The elastic constant C11, elastic constant C13 and Debye temperature of crystals that contain aluminium

Calculations with PBEsol, carried out in the unnamed plane-wave code, provide the elastic constant C11, elastic constant C13 and Debye temperature of the 13 crystals that contain aluminium listed in the table below.

| crystal | structure | C11 (GPa) | C13 (GPa) | elastic Debye temperature (K) |
|---|---|---|---|---|
| Th3Al2 | P4/mbm | 117.35 | 49.4 | 221.4 |
| YMnAl | P4/nmm | 136.36 | 57.3 | 320.4 |
| Al3Ga2InP6 | P3m1 | 144.70 | 41.4 | 427.4 |
| AlGa4As2P3 | R3m | 151.00 | 38.1 | 397.1 |
| Ti3Ta3Al2 | R32 | 219.88 | 123.2 | 316.8 |
| Al3Co2 | P-3m1 | 259.41 | 76.4 | 577.4 |
| Al5CuWMo | P4/mmm | 266.69 | 74.0 | 539.4 |
| Hf2Al3Ir | R-3m | 279.73 | 100.5 | 397.7 |
| Al3NiRhIr | P4mm | 304.85 | 183.4 | 437.9 |
| Al2CoRu | P4/mmm | 323.20 | 143.6 | 577.9 |
| Sc3AlN4 | R-3m | 443.87 | 98.1 | 909.1 |
| NbAlC2 | R-3m | 518.73 | 132.4 | 746.5 |
| ZrHfAlN3 | I4mm | 520.27 | 129.3 | 695.6 |

The Debye temperature ranges from 221.4 K for Th3Al2 to 909.1 K for Sc3AlN4. On the whole, the Debye temperature is higher where the elastic constant C11 is higher. The tendency does not hold for Ti3Ta3Al2 and Al3Ga2InP6. The elastic constant C11 is 219.88 GPa for Ti3Ta3Al2 and 144.70 GPa for Al3Ga2InP6, but the Debye temperature of Ti3Ta3Al2, 316.8 K, is lower than the 427.4 K of Al3Ga2InP6. The present calculations say nothing about whether each crystal can be synthesised, and certain of them exist only on paper.